Calculated density of states near the Fermi level and maximum shift of a host atom for germanium interstitials

What follows is a table of 14 germanium interstitials. For each, the density of states near the Fermi level and maximum shift of a host atom come from calculations with PBEsol, carried out in the unnamed plane-wave code.

| crystal | crystal structure | defect | DOS within 0.4 eV of the Fermi level (states/eV per atom) | max. shift of a host atom (Å) |
|---|---|---|---|---|
| Si7Ge4C | Cm | Ge interstitial, cell of 37 atoms | 0.10 | 2.067 |
| Si4GeSn5 | R3m | Ge interstitial, cell of 31 atoms | 0.36 | 2.904 |
| Si3Ge7C4 | R3m | Ge interstitial, cell of 43 atoms | 0.18 | 2.090 |
| SiGe3Sn2 | P3m1 | Ge interstitial, cell of 25 atoms | 0.19 | 1.661 |
| GeSnAsP | Cm | Ge interstitial, cell of 37 atoms | 0.28 | 1.007 |
| Th2SiGe | Pmc2_1 | Ge interstitial, cell of 33 atoms | 0.71 | 0.569 |
| Ge | R-3 | Ge interstitial, cell of 33 atoms | 0.27 | 1.072 |
| Si4GeC3 | Amm2 | Ge interstitial, cell of 49 atoms | 0.11 | 1.351 |
| PdGe | Pnma | Ge interstitial, cell of 33 atoms | 0.32 | 1.997 |
| Si6GeC5 | Pmm2 | Ge interstitial, cell of 49 atoms | 0.10 | 0.762 |
| SiGe6Sn | P3m1 | Ge interstitial, cell of 33 atoms | 0.18 | 1.792 |
| Zr5TaGe4 | P4/m | Ge interstitial, cell of 31 atoms | 0.51 | 0.544 |
| Si8Ge5Sn | R3m | Ge interstitial, cell of 43 atoms | 0.15 | 1.942 |
| SiGe2Sn | Pmn2_1 | Ge interstitial, cell of 33 atoms | 0.23 | 0.249 |

Of all the crystals in the table, the Ge interstitial in Si4GeSn5 has the largest maximum shift of a host atom, at 2.904 Å, and the Ge interstitial in SiGe2Sn has the smallest, at 0.249 Å. In this table, the maximum shift of a host atom and the density of states near the Fermi level show no clear relation to each other.